Crystals of space group R-3m and their volume per atom and maximum zone-centre phonon frequency without LO shift

This update covers 18 crystals of space group R-3m, with the volume per atom and maximum zone-centre phonon frequency without LO shift of each calculated with PBEsol in VASP.

```
crystal,volume per atom (Å³),"max. phonon at Γ, no LO shift (cm⁻¹)"
BaBeTe2,29.279,242.8
NiAg,13.530,249.1
Ca2IN,22.095,380.2
CuRu,12.584,273.5
YScN2,12.724,593.9
KLaO2,18.206,413.1
Al,23.203,420.5
GaTlTe2,28.027,146.4
Li4NF,9.860,641.9
K4CdBi2,45.741,193.9
ZnPbSe2,22.980,162.8
MgAl,19.122,305.9
NaRuO2,10.578,503.9
MgHf,21.252,230.2
AlBN2,6.780,854.1
Bi4Te3,33.728,133.1
Cu2Se,19.947,324.0
NaTlF2,16.250,287.6
```

Of the crystals in the table, AlBN2 has the highest maximum zone-centre phonon frequency without LO shift, at 854.1 cm⁻¹, and Bi4Te3 the lowest, at 133.1 cm⁻¹. Where the volume per atom is larger, the maximum zone-centre phonon frequency without LO shift is usually lower. The trend does not hold for Al compared with NiAg. With 23.203 Å³ against 13.530 Å³, Al has the larger volume per atom, but its maximum zone-centre phonon frequency without LO shift of 420.5 cm⁻¹ is higher than that of NiAg, which is 249.1 cm⁻¹.